Ran 8 point defects in crystals that contain platinum in the unnamed code with LDA. The table lists the resulting outward shift of the neighbours and defect formation energy.

```
crystal     crystal structure                                                                   defect  mean outward shift of neighbours (Å)  defect formation energy (eV)
Nb2PtIrMo4                 Pm                        Mo-on-Nb antisite (site 2 of 2), cell of 32 atoms                                -0.015                          0.44
PdPtSiGe                   Pm               Ge vacancy (next to 4 Pd, 2 Pt and 2 Si), cell of 31 atoms                                -0.019                          1.15
BaPtP                   P2_13                                              P vacancy, cell of 23 atoms                                 0.345                          3.16
MnCoNi3Pt3              P-4m2  Pt-on-Ni antisite (next to 2 Co, 2 Mn, 2 Ni and 6 Pt), cell of 32 atoms                                 0.041                          0.09
Fe3CoNiPt                P3m1                                             Ni vacancy, cell of 35 atoms                                -0.054                          1.36
Cu4Pt                    R-3m                                             Pt vacancy, cell of 34 atoms                                -0.050                          1.23
HgPt2Se3                P-3m1                                             Se vacancy, cell of 35 atoms                                -0.126                          2.86
Pt2SiGe                Pmc2_1        Si-on-Pt antisite (next to 2 Ge, 4 Pt and 4 Si), cell of 32 atoms                                 0.024                          2.69
```

No clear link between defect formation energy and outward shift of the neighbours in this table. Outward shift of the neighbours runs from -0.126 Å for the Se vacancy in HgPt2Se3 up to 0.345 Å for the P vacancy in BaPtP.

The defect energies use the pure elements as the source and sink of atoms. All defects are neutral.